Transverse speed of sound, Grüneisen parameter and heat capacity at 300 K: calculated values for crystals of four elements

For 10 crystals of four elements, the transverse speed of sound, Grüneisen parameter and heat capacity at 300 K were calculated with PET-OMAD-S in UPET. The results are listed in the table below.

| crystal | structure | transverse speed of sound (km/s) | Grüneisen parameter at 300 K | isobaric heat capacity at 300 K (J/(K·mol of atoms)) |
|---|---|---|---|---|
| Y2ScAlN4 | R-3m | 4.49 | 2.2 | 20.09 |
| Sc2GaInN4 | R-3m | 3.77 | 1.9 | 20.18 |
| LuYCo6B4 | P6/mmm | 3.58 | 1.9 | 21.02 |
| HfTaCN | P4/mmm | 3.26 | 1.8 | 19.17 |
| NaLi2Rh3O6 | C2/m | 3.05 | 2.1 | 20.23 |
| Nb2FeRuSb2 | P-4m2 | 2.76 | 1.9 | 23.52 |
| Hf2Ni2GeSn | P-4m2 | 2.62 | 1.5 | 23.78 |
| LiMgPdSn | F-43m | 2.32 | 1.8 | 23.59 |
| Ba3SrBr2N2 | Pm | 1.97 | 1.5 | 24.53 |
| K3LaY2Te6 | C2/m | 1.79 | 1.4 | 25.06 |

The heat capacity at 300 K ranges from 19.17 J/(K·mol of atoms) for HfTaCN to 25.06 J/(K·mol of atoms) for K3LaY2Te6. As a rule, a higher heat capacity at 300 K goes with a lower transverse speed of sound, though not in every case. The tendency does not hold for Sc2GaInN4 and HfTaCN. The heat capacity at 300 K of Sc2GaInN4, 20.18 J/(K·mol of atoms), is higher than that of HfTaCN, 19.17 J/(K·mol of atoms), but its transverse speed of sound, 3.77 km/s, is higher than the 3.26 km/s of HfTaCN. Although the heat capacity at 300 K of Y2ScAlN4 (20.09 J/(K·mol of atoms)) is close to that of NaLi2Rh3O6 (20.23 J/(K·mol of atoms)), the transverse speed of sound of Y2ScAlN4 is 4.49 km/s, clearly different from the 3.05 km/s of NaLi2Rh3O6.